The table below gives calculated mean nearest-neighbour distance and surface energy for 9 films with (0001) faces that contain gold, obtained with PBEsol as implemented in VASP 6.6.1.

| crystal | crystal structure | film | mean nearest-neighbour distance (Å) | surface energy (J/m²) |
|---|---|---|---|---|
| InAu3O2(0001) | R-3m | 10.1 Å | 2.0785 | 0.16 |
| Ga2InAu2(0001) | P6_3/mmc | 19.3 Å | 2.6344 | 0.84 |
| CuAu2(0001) | P-3m1 | 6.6 Å | 2.6482 | 0.80 |
| Mg2Au3(0001) | P-3m1 | 16.8 Å | 2.7039 | 0.78 |
| Mg3Au(0001) | P6_3/mmc | 17.0 Å | 2.7388 | 0.98 |
| Ag3Au(0001) | P6_3/mmc | 7.0 Å | 2.8621 | 1.02 |
| AgAu2(0001) | CdI2 type | 21.1 Å | 2.8627 | 0.87 |
| Au(0001) | P6_3/mmc | 7.2 Å | 2.8661 | 0.95 |
| LaAu3(0001) | P6_3/mmc | 7.1 Å | 2.9238 | 1.08 |

At 2.9238 Å, the mean nearest-neighbour distance of LaAu3(0001) is the largest in the table, whereas that of InAu3O2(0001), at 2.0785 Å, is the smallest. Sorting the table by surface energy shows that the mean nearest-neighbour distance is mostly larger where the surface energy is higher, though not in every case. Ga2InAu2(0001) and Mg2Au3(0001) go against this tendency. The surface energy of Ga2InAu2(0001) is higher (0.84 J/m² compared with 0.78 J/m²), but its mean nearest-neighbour distance, at 2.6344 Å, is smaller than the 2.7039 Å of Mg2Au3(0001).